Table of elastic constant C44 and effective electron mass for crystals of two elements

I calculated the elastic constant C44 and effective electron mass of 11 crystals of two elements with PBE, using CP2K, and collect the results in the table below.

| crystal | C44 (GPa) | electron mass (mₑ) |
|---|---|---|
| ZnS (wurtzite) | 27 | 0.17 |
| CdSe (zinc blende) | 22 | 0.05 |
| BP (zinc blende) | 187 | 0.31 |
| GeTe (rock salt) | 28 | 0.05 |
| MgTe (zinc blende) | 25 | 0.16 |
| KI (CsCl type) | 2 | 0.29 |
| ZnO (wurtzite) | 36 | 0.13 |
| HfC (zinc blende) | 61 | 0.46 |
| TiO2 (fluorite) | 10 | 0.75 |
| PbTe (rock salt) | 15 | 0.13 |
| SrO (rock salt) | 55 | 0.54 |

The mean effective electron mass is 0.47 mₑ among the 3 crystals that contain oxygen and 0.20 mₑ among those that do not. Across this set, the elastic constant C44 does not follow the effective electron mass in any clear way.